The table lists the calculated bulk modulus and Debye temperature of 10 crystals of space group Pmmm, obtained at the PET-OMAD-S level with UPET 0.3.1.

| crystal | bulk modulus (GPa) | elastic Debye temperature (K) |
|---|---|---|
| ZrTi3Si4 | 126.66 | 396.61 |
| GaIn3Te4 | 46.81 | 178.80 |
| Ta3Al5 | 143.07 | 409.58 |
| GaCdCu | 77.98 | 252.46 |
| TiTaMo2 | 191.54 | 271.24 |
| Nb3Al5 | 128.84 | 506.43 |
| Ti2CdPb | 95.05 | 262.02 |
| ScHfB4 | 203.99 | 785.98 |
| Ti2NbVSi4 | 150.80 | 431.58 |
| In3Ag12Au | 103.29 | 211.33 |

No crystal in the table exceeded the Debye temperature of ScHfB4, which came to 785.98 K, and none fell below the 178.80 K of GaIn3Te4. Crystals with a higher bulk modulus mostly had a higher Debye temperature as well. A counterexample came from TiTaMo2 and Nb3Al5: with 191.54 GPa the bulk modulus of TiTaMo2 was higher than the 128.84 GPa of Nb3Al5, but its Debye temperature of 271.24 K was lower than 506.43 K.